### Elastic constant C11, elastic constant C12, Young's modulus and elastic constant C13 across a set of crystals that contain gallium

This section collects the elastic constant C11, elastic constant C12, Young's modulus and elastic constant C13 of 7 crystals that contain gallium. Every value was obtained from PET-OMat-S+D3(BJ) calculations carried out in UPET.

| crystal | structure | C11 (GPa) | C12 (GPa) | Young's modulus (GPa) | C13 (GPa) |
|---|---|---|---|---|---|
| GaInSe2 | P6_3mc | 72.4 | 25 | 40.1 | 12 |
| Ga2TeS | R3m | 80.9 | 22 | 40.5 | 10 |
| ZnAlGaSe4 | I-4 | 63.2 | 30 | 67.7 | 34 |
| GaIn2P3 | I-4m2 | 124.2 | 30 | 90.7 | 54 |
| Al3Ga3As5P | P3m1 | 134.8 | 45 | 103.8 | 36 |
| GaN | wurtzite | 340.0 | 107 | 283.8 | 74 |
| ScAlGaN3 | P3m1 | 457.0 | 139 | 348.0 | 99 |

The two ends of the range in Young's modulus are marked by ScAlGaN3, with 348.0 GPa, and by GaInSe2, with 40.1 GPa. In these crystals, a higher elastic constant C12 generally goes along with a higher Young's modulus. Comparing GaInSe2 with Ga2TeS shows a departure from the tendency: GaInSe2 has the higher elastic constant C12 (25 GPa versus 22 GPa) but the lower Young's modulus (40.1 GPa versus 40.5 GPa).